## Calculated formation energy and mean nearest-neighbour distance for crystals that contain silver

This table holds formation energy and mean nearest-neighbour distance of 9 crystals that contain silver, each computed with LDA using ABINIT.

| crystal | structure | formation energy (eV/atom) | mean nearest-neighbour distance (Å) |
|---|---|---|---|
| Al4Ag | I4/mmm | -0.039 | 2.7849 |
| MgAgSb | half-Heusler | -0.274 | 2.7735 |
| AgIr3 | P4/mmm | 0.206 | 2.6646 |
| MgAgAs | half-Heusler | -0.255 | 2.6552 |
| AgMo3 | P4/mmm | 0.376 | 2.6130 |
| MgAgP | half-Heusler | -0.214 | 2.5907 |
| Al2NiAg | Heusler | -0.320 | 2.5850 |
| LiAgS | half-Heusler | -0.753 | 2.5206 |
| LiAgO | half-Heusler | -0.791 | 2.2637 |

In most cases a larger mean nearest-neighbour distance comes with a higher formation energy. MgAgSb and AgMo3 run against this: MgAgSb has the larger mean nearest-neighbour distance (2.7735 Å against 2.6130 Å), yet its formation energy is lower, -0.274 eV/atom against 0.376 eV/atom. Al4Ag has the largest mean nearest-neighbour distance (2.7849 Å), LiAgO the smallest (2.2637 Å).